The table collects PBEsol results from GPAW for the formation energy and mean nearest-neighbour distance of 10 crystals of space group Pnma that contain silicon.

| crystal | formation energy (eV/atom) | mean nearest-neighbour distance (Å) |
|---|---|---|
| LuPtSi | -1.208 | 2.6125 |
| ZrSi | -1.031 | 2.5882 |
| HfMoSi | -0.746 | 2.5688 |
| MoSiGe | -0.367 | 2.5351 |
| RhSi | -0.855 | 2.4150 |
| IrSi | -0.711 | 2.4129 |
| Pd2Si | -0.737 | 2.3878 |
| CoWSi | -0.447 | 2.3403 |
| MnCoSi | -0.461 | 2.3141 |
| CoSi | -0.605 | 2.2636 |

LuPtSi has the largest mean nearest-neighbour distance in the table (2.6125 Å), and CoSi has the smallest mean nearest-neighbour distance (2.2636 Å). In most cases, the crystal with the higher formation energy has the smaller mean nearest-neighbour distance. Compared with Pd2Si, MoSiGe has a higher formation energy (-0.367 eV/atom against -0.737 eV/atom) but a larger mean nearest-neighbour distance (2.5351 Å against 2.3878 Å), contrary to the trend. Moving one element down its group gives the series CoSi 2.2636 Å, RhSi 2.4150 Å, IrSi 2.4129 Å, but the mean nearest-neighbour distance does not change in one direction.